### Results for films with (100) faces that contain gallium: density of states near the Fermi level and work function

We calculate the density of states near the Fermi level and work function of 11 films with (100) faces that contain gallium with PBEsol, using VASP 6.6.1, and collect the values in the table below.

```
crystal          crystal structure                     film  DOS within 0.2 eV of the Fermi level (states/eV per atom)  work function (eV)
GaPd2Sb(100)                     –   7 Å, Sb at the surface                                                      0.447                 4.6
V2Ga4Pb(100)                     –   9 Å, Pb at the surface                                                      0.561                 4.1
ZrGa3(100)                       –  10 Å, Ga at the surface                                                      0.598                 4.3
Zr5Ga9Cd6(100)                   –  10 Å, Cd at the surface                                                      0.649                 4.2
V2Ga4In(100)                     –   9 Å, In at the surface                                                      0.666                 4.1
GaFe2N(100)                   P2_1                    8.1 Å                                                      0.688                 4.3
GaNi2Sb(100)                Pmn2_1                    3.7 Å                                                      0.708                 4.5
TaAlGa2(100)                 I-4m2                    5.7 Å                                                      0.726                 4.6
Ta5Ga9Pd6(100)                   –  10 Å, Pd at the surface                                                      0.729                 4.7
La2GaCo2Si(100)                  –   8 Å, Ga at the surface                                                      0.893                 3.2
NbGa3(100)                  I4/mmm                    3.8 Å                                                      0.921                 4.0
```

In this table, the density of states near the Fermi level does not follow the work function in any clear way. The density of states near the Fermi level ranges from 0.447 states/eV per atom for GaPd2Sb(100) to 0.921 states/eV per atom for NbGa3(100).